## Crystals that contain antimony: calculated volume per atom and minimum direct gap

For 9 crystals that contain antimony, the volume per atom and minimum direct gap were calculated with MS0 using VASP, and the results are collected in the table below. The mean atomic mass in the table is not a calculated result but follows directly from the chemical formula.

```
crystal	volume per atom (Å³)	minimum direct gap (eV)	mean atomic mass (u)
InB2SbP2 (P3m1)	18.276	0.2	53.36
Ca2AuSb (Heusler)	26.375	0.3	99.72
Ga3SbAsP (Imm2)	23.914	0.6	72.80
Sr2AuSb (Heusler)	30.681	0.9	123.49
B3SbAsP (Imm2)	14.342	1.0	43.35
Ba2AuSb (Heusler)	35.114	1.1	148.35
GaB2SbP2 (P3m1)	16.579	1.2	45.84
AlB2SbP2 (P3m1)	16.808	1.3	38.72
Al3SbAsP (Imm2)	24.251	1.7	51.43
```

- Ba2AuSb tops the table for volume per atom with 35.114 Å³, while B3SbAsP comes last with 14.342 Å³.
- On the whole, the mean atomic mass tends to rise with the volume per atom.
- For AlB2SbP2 and B3SbAsP the pattern is reversed: AlB2SbP2 has the larger volume per atom (16.808 Å³ vs 14.342 Å³) but the lower mean atomic mass (38.72 u vs 43.35 u).
- No monotonic trend in the volume per atom is seen when a single element is taken down its group: AlB2SbP2 16.808 Å³, GaB2SbP2 16.579 Å³, InB2SbP2 18.276 Å³.